Calculations with SCAN in VASP 6.6.1 gave the density and lattice parameter a of 10 crystals of space group Pmm2 that contain tin. The table below shows the results. The mean atomic mass is not a calculated result. It follows from the chemical formula.

```
crystal      mean atomic mass (u)  density (g/cm³)   a (Å)
SnPbBi2O6                      84              8.3  3.7436
Si2Ge3Sn2C                     65              5.1  3.9373
Si2Ge3SnPbC                    76              5.7  4.0449
SiGeSn                         73              4.8  4.1318
GeSn2Pb                       129              6.4  4.5251
HgSnTeSe                      131              7.7  4.3940
GeSn2C                         81              6.2  3.3503
InAg5Sn2                      111              9.4  4.7622
Si3Ge2SnC2                     47              4.7  3.1326
SiGeSn2                        85              5.0  4.2322
```

Crystals with a higher mean atomic mass mostly have a larger lattice parameter a as well. Compare SnPbBi2O6 and SiGeSn. The mean atomic mass is 84 u for SnPbBi2O6 and 73 u for SiGeSn. The lattice parameter a is 3.7436 Å for SnPbBi2O6 and 4.1318 Å for SiGeSn. So SnPbBi2O6 has the higher mean atomic mass but the smaller lattice parameter a. The mean atomic mass of HgSnTeSe, 131 u, is higher than the 111 u of InAg5Sn2. Even so, the lattice parameter a of HgSnTeSe is smaller, at 4.3940 Å compared with 4.7622 Å for InAg5Sn2. This is also an exception. The smallest lattice parameter a is found for Si3Ge2SnC2, with 3.1326 Å. The largest is found for InAg5Sn2, with 4.7622 Å. The 4 crystals that contain carbon have a mean lattice parameter a of 3.6163 Å. The others have a mean of 4.2981 Å.